## Calculated band gap, birefringence and refractive index of crystals that contain nitrogen

For 6 crystals that contain nitrogen, the band gap, birefringence and refractive index come from calculations with LDA in Quantum ESPRESSO 7.5. The table collects them. These calculations start from structures relaxed with a different method, r2SCAN. The mean atomic mass comes from the formula, not from the calculations.

<table>
<tr><th>crystal</th><th>band gap (eV)</th><th>birefringence, extraordinary less ordinary index</th><th>long-wavelength refractive index</th><th>mean atomic mass (u)</th></tr>
<tr><td>HfGe2N4 (I-42d)</td><td>2.582</td><td>−0.07</td><td>2.662</td><td>54.25</td></tr>
<tr><td>AlN (zinc blende)</td><td>3.219</td><td>0.00</td><td>2.141</td><td>20.49</td></tr>
<tr><td>Ge3N4 (I-43d)</td><td>1.934</td><td>0.00</td><td>2.388</td><td>39.13</td></tr>
<tr><td>GaN (wurtzite)</td><td>1.952</td><td>0.04</td><td>2.410</td><td>41.87</td></tr>
<tr><td>CuSeCN (P6_3mc)</td><td>1.658</td><td>0.39</td><td>2.229</td><td>42.13</td></tr>
<tr><td>CuCSN (P6_3mc)</td><td>1.927</td><td>0.55</td><td>2.222</td><td>30.41</td></tr>
</table>

The refractive index is highest for HfGe2N4 (2.662) and lowest for AlN (2.141). The refractive index and the mean atomic mass tend to rise together. A higher refractive index usually comes with a higher mean atomic mass. Ge3N4 and CuSeCN break the tendency. With 2.388, Ge3N4 has a higher refractive index than CuSeCN, which has 2.229. Yet the mean atomic mass of Ge3N4, 39.13 u, is lower than that of CuSeCN, 42.13 u.